### Calculated maximum atomic spin moment and band gap on the k-point mesh for a set of crystals that contain calcium

For 14 crystals that contain calcium, the maximum atomic spin moment and band gap on the k-point mesh given here were obtained from calculations with r2SCAN, performed in VASP 6.6.1. Structural relaxation preceded these calculations and was performed with PBE+U. Gaps under 0.1 eV are given as zero. The mean atomic mass requires no calculation of the crystal, since it is fixed by the chemical formula.

| crystal | structure | max. spin moment of an atom (μB) | mean atomic mass (u) | gap on the k-point mesh (eV) |
|---|---|---|---|---|
| Ca3LiVO6 | R-3c | 0.0 | 24.92 | 2.01 |
| Ca3InNiO6 | R-3c | 1.0 | 35.43 | 0.00 |
| K3CaNi2F9 | P4/mmm | 1.8 | 29.72 | 2.60 |
| CaTi2Cr2O9 | Pmmn | 2.0 | 27.41 | 0.20 |
| Ba3CaCo2O6 | Cm | 2.5 | 55.49 | 1.00 |
| CaCr2Si2O8 | P-3c1 | 2.8 | 25.25 | 1.54 |
| CaLaCo3O7 | P2_1 | 2.9 | 38.98 | 0.43 |
| CaFe2As2O8 | P1 | 3.6 | 33.05 | 0.56 |
| K4CaFe3F12 | R-3m | 3.7 | 29.60 | 0.00 |
| Ca5Mn4CO13 | Pm | 3.7 | 27.83 | 0.69 |
| Ca3MnRhO6 | C2/c | 3.7 | 34.01 | 0.89 |
| NaCaMnF6 | C2/c | 3.7 | 25.78 | 0.90 |
| Ca2MnOsO6 | I4/m | 4.1 | 42.13 | 0.00 |
| Rb2CaMnF6 | P4/mmm | 4.6 | 37.99 | 3.78 |

On average, the band gap on the k-point mesh is 1.82 eV for the 4 crystals that contain fluorine and 0.73 eV for the others. The mean atomic mass does not follow the band gap on the k-point mesh in any recognizable way across the crystals listed.